Density of states near the Fermi level, substitution energy, distance to the site's neighbours and change in volume per atom of gallium-doped crystals

Here are calculated density of states near the Fermi level, substitution energy, distance to the site's neighbours and change in volume per atom for 8 gallium-doped crystals. The calculations were done with PBEsol in VASP 6.6.1.

```
crystal  crystal structure                                                                defect  DOS within 0.4 eV of the Fermi level (states/eV per atom)  substitution energy (eV)  mean distance to neighbours (Å)  change in volume (%)
La4Pb3               I-43d                                            Ga-doped, cell of 28 atoms                                                        0.8                      0.73                            3.305                  -1.2
ZrAl3               I4/mmm                                            Ga-doped, cell of 32 atoms                                                        0.3                     -0.12                            2.895                  -0.1
ZnAlPt6             P4/mmm                                            Ga-doped, cell of 32 atoms                                                        0.7                      1.07                            2.743                   0.2
Al2Cu                 Immm                                            Ga-doped, cell of 27 atoms                                                        0.3                      0.04                            2.739                   0.0
WSiGe                 I4mm                                            Ga-doped, cell of 27 atoms                                                        0.2                     -0.15                            2.669                   0.0
InAgSe2               R-3m                                            Ga-doped, cell of 28 atoms                                                        0.4                      0.23                            2.664                  -1.3
TaSiAs              P4/nmm                                            Ga-doped, cell of 24 atoms                                                        0.2                      0.45                            2.577                   0.5
NaAlSi              P4/nmm  Ga-doped, +0.75% biaxial strain in the (001) plane, cell of 24 atoms                                                        0.2                      0.20                            2.575                   0.0
```

The largest distance to the site's neighbours in the table belongs to Ga-doped La4Pb3 (3.305 Å), the smallest to Ga-doped NaAlSi (2.575 Å). I see a general tendency for a larger distance to the site's neighbours to go with a higher density of states near the Fermi level. Ga-doped ZrAl3 does not fit the trend. Compared with Ga-doped InAgSe2, its distance to the site's neighbours is larger (2.895 Å against 2.664 Å), while its density of states near the Fermi level is lower (0.3 states/eV per atom against 0.4 states/eV per atom). I would not tell Ga-doped ZnAlPt6 and Ga-doped Al2Cu apart by distance to the site's neighbours (2.743 Å and 2.739 Å), but their density of states near the Fermi level values, 0.7 states/eV per atom and 0.3 states/eV per atom, differ clearly.

The defects are neutral, and their energies are for atoms exchanged with the pure elements.